Sheets that contain bismuth: ionisation energy and mean nearest-neighbour distance

This table covers 9 sheets that contain bismuth. It gives their ionisation energy and mean nearest-neighbour distance, calculated with RPBE+D3. The program was VASP.

```
crystal	form	ionisation energy (eV)	mean nearest-neighbour distance (Å)
BiSbTe3	single layer	5.1	3.079
Bi2Te2S	single layer	5.4	3.044
Bi2Sb2Te3SeS2	single layer	5.3	2.841
Bi2Sb2Te3Se3	single layer	5.3	2.925
Bi2Te3	parallel, Te over a deeper Te	5.0	3.122
BiSbTeSe2	single layer	5.6	2.925
LiBiCl4	single layer	7.5	2.705
AgBiCl4	single layer	6.6	2.755
Bi2Sb2Te3S3	single layer	5.3	2.830
```

The ionisation energy and the mean nearest-neighbour distance tend to move in opposite directions. A higher ionisation energy usually comes with a smaller mean nearest-neighbour distance. Compare BiSbTeSe2 and Bi2Sb2Te3S3. The ionisation energy of BiSbTeSe2 is higher: 5.6 eV against 5.3 eV. But its mean nearest-neighbour distance is larger: 2.925 Å against 2.830 Å. The largest mean nearest-neighbour distance belongs to Bi2Te3, at 3.122 Å. The smallest mean nearest-neighbour distance belongs to LiBiCl4, at 2.705 Å.